### Table of work function, density of states near the Fermi level and net spin moment per atom for films that contain iron

Each of the 6 films that contain iron in the table was calculated with PBEsol in GPAW with local orbitals, and the columns give the resulting work function, density of states near the Fermi level and net spin moment per atom.

```
crystal,crystal structure,film,work function (eV),DOS within 0.2 eV of the Fermi level (states/eV per atom),net moment per atom (μB)
FeCo(100),Cmmm,5.6 Å,3.58,1.14,2.264
Fe3Sn(110),Fm-3m,4.2 Å,4.37,0.92,1.763
FeCoB2(010),Pmc2_1,7.8 Å,4.57,0.78,0.387
FeB(001),Pnma,4.0 Å,4.73,0.42,0.975
MnAl2Fe(110),P4/mmm,6.1 Å,4.79,1.13,1.030
Fe5Ru2(110),–,"14 Å, Ru at the surface",5.39,1.10,1.608
```

The net spin moment per atom generally follows the density of states near the Fermi level: a higher density of states near the Fermi level mostly comes with a larger net spin moment per atom. The tendency does not hold for MnAl2Fe(110) and Fe3Sn(110). With 1.13 states/eV per atom against 0.92 states/eV per atom, MnAl2Fe(110) leads in density of states near the Fermi level, while its net spin moment per atom of 1.030 μB is smaller than the 1.763 μB of Fe3Sn(110). FeCo(100) and MnAl2Fe(110) have nearly the same density of states near the Fermi level, 1.14 states/eV per atom and 1.13 states/eV per atom, but clearly different net spin moment per atom: 2.264 μB against 1.030 μB.